Summary of formation energy, lattice parameter b and lattice parameter a for crystals of space group P2/m that contain tellurium

The table below gives the calculated formation energy, lattice parameter b and lattice parameter a of 7 crystals of space group P2/m that contain tellurium, obtained with rVV10 in the unnamed plane-wave code.

\begin{tabular}{lrrr}
\hline
crystal & formation energy (eV/atom) & b (Å) & a (Å) \\
\hline
Bi4Te4SeS & -0.31 & 4.36 & 7.561 \\
Sb4Te4SeS & -0.20 & 4.27 & 7.399 \\
As4Te4SeS & -0.06 & 4.02 & 6.965 \\
ZrHfTe2Se2 & -1.04 & 3.90 & 6.583 \\
HfSnTe2Se2 & -0.58 & 3.88 & 6.977 \\
Zr2MoSnTe8 & -0.42 & 3.88 & 7.277 \\
TiFeTe4 & -0.29 & 3.84 & 6.392 \\
\hline
\end{tabular}

In most cases a crystal with a larger lattice parameter a also has a larger lattice parameter b. One exception is Zr2MoSnTe8, whose lattice parameter a of 7.277 Å is larger than the 6.965 Å of As4Te4SeS, whilst its lattice parameter b, 3.88 Å, is smaller than 4.02 Å.

Averaged over the 3 crystals that contain sulfur, the lattice parameter a is 7.308 Å. For the others it is 6.807 Å. The series As4Te4SeS 6.965 Å, Sb4Te4SeS 7.399 Å, Bi4Te4SeS 7.561 Å changes one element down a group, and the lattice parameter a increases each time.